Using the unnamed code, the surface energy, mean nearest-neighbour distance, work function and density of states near the Fermi level of 11 films with (010) faces were calculated with PBE. The results are tabulated below.

```
crystal	crystal structure	film	surface energy (J/m²)	mean nearest-neighbour distance (Å)	work function (eV)	DOS within 0.2 eV of the Fermi level (states/eV per atom)
ZrTa3C4(010)	P2_1/m	4.8 Å	3.43	2.179	3.95	0.665
TaNb2N3(010)	Amm2	5.9 Å	2.87	2.119	4.14	0.613
Nb2CN(010)	C2/m	7.9 Å	2.58	2.115	3.65	0.471
Fe2CoNi(010)	Cm	5.0 Å	2.34	2.405	4.27	1.101
W2Si3Ge(010)	Amm2	6.9 Å	2.06	2.543	4.33	0.646
AlNiCu(010)	Cm	8.2 Å	1.67	2.426	4.26	0.568
Ti2SiGe(010)	C2/m	5.5 Å	1.63	2.637	4.08	1.018
TiAl2(010)	Cmmm	12.2 Å	1.56	2.729	4.24	0.485
NiPtGe2(010)	Pmn2_1	11.2 Å	1.47	2.448	4.65	0.377
Ni3Te2(010)	P2_1/m	7.6 Å	0.76	2.453	4.67	1.058
Nb2Se3(010)	P2_1/m	3.4 Å	0.60	2.523	4.64	1.066
```

The work function is largest for Ni3Te2(010) and smallest for Nb2CN(010), with values of 4.67 eV and 3.65 eV respectively. In general, the work function is smaller where the surface energy is higher. An exception is seen for Fe2CoNi(010) and Ti2SiGe(010): Fe2CoNi(010) has the higher surface energy of the two (2.34 J/m² against 1.63 J/m²), yet its work function is larger (4.27 eV against 4.08 eV). The mean work function is 4.46 eV for the 4 crystals that contain nickel and 4.15 eV for all others.